**Table of mean nearest-neighbour distance, band gap, ionisation energy and surface energy: films that contain zinc**

Below are the mean nearest-neighbour distance, band gap, ionisation energy and surface energy of 9 films that contain zinc, all calculated in SIESTA 5.4.2 at the PBE+D3 level.

```
crystal          crystal structure    film  mean nearest-neighbour distance (Å)  band gap (eV)  ionisation energy (eV)  surface energy (J/m²)
NaZnP(100)                  P4/nmm  10.0 Å                               2.5793           0.67                     3.6                    0.9
ZnTe(11-20)               wurtzite   8.7 Å                               2.6340           2.31                     5.3                    0.4
ZnCdTeSe(11-20)                R3m   6.4 Å                               2.5631           1.64                     5.4                    0.5
Mg2Zn3Te5(010)                 R3m   6.6 Å                               2.6894           2.25                     5.4                    0.4
MgZnTe2(11-20)                P3m1   6.6 Å                               2.6851           2.57                     5.5                    0.4
MgZnSe2(11-20)                 R3m   6.2 Å                               2.4798           2.43                     5.7                    0.7
ZnSe(110)              zinc blende  11.9 Å                               2.4518           1.86                     5.8                    0.6
ZnO(10-10)                wurtzite   5.6 Å                               1.9096           1.53                     6.0                    1.3
ZnSnO3(10-11)                  R-3   8.9 Å                               2.0184           1.04                     6.5                    2.0
```

Crystals with a larger mean nearest-neighbour distance mostly have a lower ionisation energy. The trend fails for Mg2Zn3Te5(010) against NaZnP(100). With the larger mean nearest-neighbour distance (2.6894 Å against 2.5793 Å), Mg2Zn3Te5(010) has the higher ionisation energy (5.4 eV against 3.6 eV). At the extremes of ionisation energy stand ZnSnO3(10-11) with 6.5 eV and NaZnP(100) with 3.6 eV. NaZnP(100) and ZnCdTeSe(11-20) have nearly the same mean nearest-neighbour distance (2.5793 Å, 2.5631 Å) but clearly different ionisation energies (3.6 eV, 5.4 eV).